The table below lists the electron affinity, ionisation energy and minimum direct gap of 15 single layers, calculated with rSCAN in VASP 6.6.1. Structural relaxation was carried out separately, with PBE+D3(BJ), before the present calculations.

\begin{tabular}{lrrr}
\hline
crystal & electron affinity (eV) & ionisation energy (eV) & minimum direct gap (eV) \\
\hline
CuTeBr & 4.383 & 5.24 & 0.92 \\
Sb2Te3 & 4.096 & 5.05 & 1.01 \\
Sb2Se3 & 4.356 & 5.40 & 1.07 \\
HfTiN2Cl2 & 5.219 & 6.66 & 1.44 \\
Bi2Te3 & 4.271 & 5.62 & 1.48 \\
Bi2Te2Se & 4.441 & 5.62 & 1.49 \\
TiPbBr6 & 5.441 & 7.12 & 1.68 \\
WSe2 & 3.551 & 5.32 & 1.77 \\
HfSe2 & 5.016 & 5.85 & 1.78 \\
MoS2 & 4.288 & 6.17 & 1.88 \\
ZrS2 & 5.366 & 6.77 & 1.99 \\
InSe & 4.280 & 6.35 & 2.13 \\
SnS2 & 5.259 & 7.13 & 2.15 \\
GaS & 3.761 & 6.62 & 3.14 \\
BiBr3 & 4.211 & 7.54 & 3.48 \\
\hline
\end{tabular}

- Crystals with a larger minimum direct gap tend to have a higher ionisation energy as well.
- Comparing WSe2 with HfTiN2Cl2 gives a counterexample. The minimum direct gap is larger for WSe2 (1.77 eV against 1.44 eV), while the ionisation energy is lower (5.32 eV against 6.66 eV).
- The ionisation energy ranges from 5.05 eV for Sb2Te3 to 7.54 eV for BiBr3.
- The 4 crystals that contain tellurium have a mean ionisation energy of 5.38 eV, the remaining ones a mean of 6.45 eV.